### Table of mean nearest-neighbour distance, maximum zone-centre phonon frequency without LO shift and minimum optical phonon frequency for crystals of space group P-6m2

The mean nearest-neighbour distance, maximum zone-centre phonon frequency without LO shift and minimum optical phonon frequency given here for 18 crystals of space group P-6m2 are results of PBE calculations carried out with the unnamed code.

\begin{tabular}{lrrr}
\hline
crystal & mean nearest-neighbour distance (Å) & max. phonon at Γ, no LO shift (cm⁻¹) & min. optical phonon at Γ (cm⁻¹) \\
\hline
HfRuN2 & 2.228 & 578.9 & -432 \\
LiY6Sc & 3.438 & 264.9 & -26 \\
LiY6In & 3.390 & 293.4 & -51 \\
Co2SeS & 2.371 & 249.0 & 82 \\
Cd2BrCl3 & 2.593 & 275.9 & -30 \\
La3ScGe3 & 2.975 & 241.7 & 64 \\
KCaCO3F & 1.785 & 1428.0 & 75 \\
InAg2Sn & 2.990 & 135.4 & 32 \\
ZnIn2GeO6 & 1.981 & 708.3 & 67 \\
Zn2BrCl3 & 2.421 & 279.7 & -26 \\
Al2CO & 2.006 & 736.9 & 296 \\
Ti6GaPb & 2.890 & 267.3 & 92 \\
ZrTaN2 & 2.232 & 639.0 & 135 \\
Li2GaInO4 & 1.863 & 909.3 & -148 \\
Cu2TeSe & 2.640 & 170.0 & 79 \\
HfNbC2 & 2.305 & 655.9 & 86 \\
KSrCO3F & 1.846 & 1399.0 & 68 \\
Ti2Pb2P3Cl3 & 2.642 & 363.1 & -76 \\
\hline
\end{tabular}

A tendency is seen for the mean nearest-neighbour distance to be smaller in crystals whose maximum zone-centre phonon frequency without LO shift is higher. An exception is LiY6In: its maximum zone-centre phonon frequency without LO shift is higher than that of Co2SeS (293.4 cm⁻¹ against 249.0 cm⁻¹), yet its mean nearest-neighbour distance is larger (3.390 Å against 2.371 Å). LiY6Sc and Cu2TeSe also run counter to the tendency, since for LiY6Sc a higher maximum zone-centre phonon frequency without LO shift (264.9 cm⁻¹ vs. 170.0 cm⁻¹ for Cu2TeSe) is accompanied by a larger mean nearest-neighbour distance (3.438 Å vs. 2.640 Å for Cu2TeSe). LiY6Sc has the largest mean nearest-neighbour distance of the table, 3.438 Å, and KCaCO3F the smallest, 1.785 Å. In the phonon table, imaginary frequencies are given with a negative sign. Their presence means that this form of the structure is not stable.